The table lists distance to the site's neighbours and change in volume per atom for 8 point defects in crystals that contain arsenic, calculated with PET-MAD-S 1.6 in UPET.

| crystal | crystal structure | defect | mean distance to neighbours (Å) | change in volume (%) |
|---|---|---|---|---|
| AlGaInAs3 | Imm2 | 6.67% Se | 2.6451 | 0.625 |
| GaIn2As3 | Imm2 | Ge-doped, cell of 30 atoms | 2.5242 | 0.022 |
| GaBAsP | R3m | Si-doped, cell of 28 atoms | 2.2191 | -0.986 |
| Al5GaAsP5 | Cm | 6.67% S | 2.4333 | -0.182 |
| AlIn2SbAs2 | P3m1 | Hg-doped, cell of 24 atoms | 2.7212 | 1.005 |
| Ga6AsP2N3 | P31m | 5.56% Zn | 2.2170 | -0.189 |
| Ga2SbAs | Pmm2 | 16.7% Sn | 2.6012 | 1.884 |
| TaSiAs | P4/nmm | Ge-doped, +1% biaxial strain in the (001) plane, cell of 24 atoms | 2.6024 | 0.281 |

Of the crystals listed, Ga2SbAs with 16.7% Sn has the largest change in volume per atom and Si-doped GaBAsP the smallest. Distance to the site's neighbours and change in volume per atom tend to rise together: where distance to the site's neighbours is larger, change in volume per atom is mostly larger. One exception: AlGaInAs3 with 6.67% Se, with distance to the site's neighbours 2.6451 Å, has a change in volume per atom of 0.625 %, while Ga2SbAs with 16.7% Sn, with distance to the site's neighbours 2.6012 Å, has 1.884 %. So AlGaInAs3 with 6.67% Se has the larger distance to the site's neighbours but its change in volume per atom is smaller. Crystals that contain phosphorus (3 of them) average -0.452 % in change in volume per atom. The remaining crystals average 0.763 %.